## Calculated maximum shift of a host atom, density of states near the Fermi level and defect formation energy for hydrogen interstitials

Below are the maximum shift of a host atom, density of states near the Fermi level and defect formation energy of 8 hydrogen interstitials. All values were calculated with PBEsol using the unnamed code.

| crystal | crystal structure | defect | max. shift of a host atom (Å) | DOS within 0.4 eV of the Fermi level (states/eV per atom) | defect formation energy (eV) |
|---|---|---|---|---|---|
| Hf6O | P-31c | H interstitial, cell of 43 atoms | 0.03 | 0.61 | -0.4 |
| Nb3Ga | Pm-3n | H interstitial, cell of 33 atoms | 0.09 | 1.16 | -0.4 |
| WB4 | Immm | H interstitial, cell of 41 atoms | 0.10 | 0.11 | 1.3 |
| Zr3AlIn2 | P4/mmm | H interstitial, cell of 25 atoms | 0.12 | 0.65 | -0.2 |
| CuSn | NiAs type | H interstitial, cell of 33 atoms | 0.16 | 0.31 | 0.7 |
| Ti3VO8 | Cmmm | H interstitial, cell of 25 atoms | 0.26 | 0.31 | -0.3 |
| NaNiO2 | C2/m | H interstitial, cell of 37 atoms | 0.30 | 0.36 | 0.1 |
| Al7Ni | I4/mmm | H interstitial, cell of 33 atoms | 0.31 | 0.35 | 0.5 |

As a rough rule here, the higher the defect formation energy, the lower the density of states near the Fermi level. Compare the H interstitial in NaNiO2 with the H interstitial in Ti3VO8. The defect formation energy is higher for the H interstitial in NaNiO2 (0.1 eV against -0.3 eV), but the density of states near the Fermi level of the H interstitial in NaNiO2 is higher (0.36 states/eV per atom against 0.31 states/eV per atom). For these defects, which are neutral, the energies assume atoms are exchanged with the pure elements.